## Table: mean nearest-neighbour distance and density of states near the Fermi level of films with (111) faces

The table below gives the mean nearest-neighbour distance and density of states near the Fermi level of 12 films with (111) faces, all calculated with PBEsol in VASP 6.6.1.

| crystal | crystal structure | film | mean nearest-neighbour distance (Å) | DOS within 0.2 eV of the Fermi level (states/eV per atom) |
|---|---|---|---|---|
| Au(111) | fcc | 16.5 Å | 2.8834 | 0.302 |
| Cu2Au(111) | – | 7 Å, Cu at the surface | 2.6408 | 0.345 |
| Rh2P(111) | antifluorite | 15.8 Å | 2.3637 | 0.377 |
| NiAs2(111) | fluorite | 10.0 Å | 2.4737 | 0.433 |
| ScIn3(111) | Cu3Au type | 7.7 Å | 3.0893 | 0.676 |
| HgPt3(111) | Cu3Au type | 11.5 Å | 2.7906 | 1.013 |
| HfIr3(111) | – | 9 Å, Hf at the surface | 2.7149 | 1.073 |
| ZrHfIr6(111) | – | 9 Å, Zr at the surface | 2.7161 | 1.103 |
| Ni3Au2(111) | – | 10 Å, Au at the surface | 2.4377 | 1.220 |
| Fe(111) | – | 7 Å, Fe at the surface | 2.3343 | 1.312 |
| Ru(111) | fcc | 4.4 Å | 2.5046 | 1.381 |
| Pd(111) | fcc | 11.2 Å | 2.7338 | 2.205 |

The density of states near the Fermi level is highest for Pd(111), at 2.205 states/eV per atom, and lowest for Au(111), at 0.302 states/eV per atom. Comparing mean nearest-neighbour distance with density of states near the Fermi level across these crystals, I find no recognisable pattern.